The 10 aluminium vacancies in the table were treated with PBE in VASP, and their outward shift of the neighbours, maximum shift of a host atom and defect formation energy are given as calculated.

```json
[
  {"crystal": "Al5Co", "crystal structure": "P2/m", "defect": "Al vacancy (next to 8 Al and 4 Co), +2% biaxial strain in the (001) plane, cell of 23 atoms", "mean outward shift of neighbours (Å)": -0.046, "max. shift of a host atom (Å)": 0.522, "defect formation energy (eV)": 0.46},
  {"crystal": "ScAlN2", "crystal structure": "R3m", "defect": "Al vacancy, cell of 27 atoms", "mean outward shift of neighbours (Å)": 0.405, "max. shift of a host atom (Å)": 0.473, "defect formation energy (eV)": 8.19},
  {"crystal": "Al2Ga3InN6", "crystal structure": "P3m1", "defect": "Al vacancy (site 1 of 2), cell of 35 atoms", "mean outward shift of neighbours (Å)": 0.326, "max. shift of a host atom (Å)": 0.356, "defect formation energy (eV)": 8.32},
  {"crystal": "Al2SbAs", "crystal structure": "Cm", "defect": "Al vacancy (site 5 of 6), cell of 23 atoms", "mean outward shift of neighbours (Å)": -0.187, "max. shift of a host atom (Å)": 0.343, "defect formation energy (eV)": 2.62},
  {"crystal": "AlInAsP", "crystal structure": "Pmm2", "defect": "Al vacancy, cell of 31 atoms", "mean outward shift of neighbours (Å)": -0.135, "max. shift of a host atom (Å)": 0.250, "defect formation energy (eV)": 4.30},
  {"crystal": "AlF3", "crystal structure": "R-3c", "defect": "Al vacancy, cell of 31 atoms", "mean outward shift of neighbours (Å)": -0.038, "max. shift of a host atom (Å)": 0.244, "defect formation energy (eV)": 17.66},
  {"crystal": "Al2NiCu", "crystal structure": "P4/mmm", "defect": "Al vacancy, cell of 31 atoms", "mean outward shift of neighbours (Å)": -0.038, "max. shift of a host atom (Å)": 0.160, "defect formation energy (eV)": 1.60},
  {"crystal": "NbAl6Mo", "crystal structure": "P4/mmm", "defect": "Al vacancy (next to 8 Al and 4 Nb), cell of 31 atoms", "mean outward shift of neighbours (Å)": -0.046, "max. shift of a host atom (Å)": 0.085, "defect formation energy (eV)": 1.11},
  {"crystal": "Al", "crystal structure": "fcc", "defect": "Al vacancy, cell of 26 atoms", "mean outward shift of neighbours (Å)": -0.035, "max. shift of a host atom (Å)": 0.035, "defect formation energy (eV)": 0.61},
  {"crystal": "AlAg", "crystal structure": "R-3m", "defect": "Al vacancy, cell of 31 atoms", "mean outward shift of neighbours (Å)": -0.017, "max. shift of a host atom (Å)": 0.031, "defect formation energy (eV)": 0.59}
]
```

Knowing the defect formation energy of a crystal in this set says little about its outward shift of the neighbours. No crystal in the table exceeds the Al vacancy in ScAlN2 in outward shift of the neighbours, at 0.405 Å, and none falls below the Al vacancy in Al2SbAs, at -0.187 Å. Each defect is neutral, and its energy counts atoms as exchanged with the pure elements.